## Table of crystals of two elements with density, mean nearest-neighbour distance and formation energy

Below are 8 crystals of two elements. Their density, mean nearest-neighbour distance and formation energy were calculated with r2SCAN. The program was VASP 6.6.1. Note the difference between the columns. The mean atomic mass follows from the formula, not from the calculations.

```
crystal	structure	density (g/cm³)	mean nearest-neighbour distance (Å)	mean atomic mass (u)	formation energy (eV/atom)
Au4W	I4/m	18.939	2.831	194	0.45
Hf3Pt4	I4/mmm	17.298	2.727	188	-1.06
AlRe3	Cmcm	16.570	2.613	146	0.00
Ba3Ni	Cmmm	3.975	3.070	118	0.07
LaCu	Pnma	6.831	2.777	101	-0.17
InCu2	I4/mmm	9.059	2.605	81	0.03
Si11Sn	P3m1	2.797	2.378	36	0.08
Li3Ge2	P4/mbm	3.317	2.604	33	-0.28
```

No crystal in the table has a mean nearest-neighbour distance above that of Ba3Ni, which is 3.070 Å. No crystal has one below that of Si11Sn, which is 2.378 Å. The mean atomic mass and the mean nearest-neighbour distance tend to rise together. There may be exceptions. An exception is Hf3Pt4. Its mean atomic mass of 188 u is higher than the 118 u of Ba3Ni. Its mean nearest-neighbour distance of 2.727 Å is smaller than the 3.070 Å of Ba3Ni.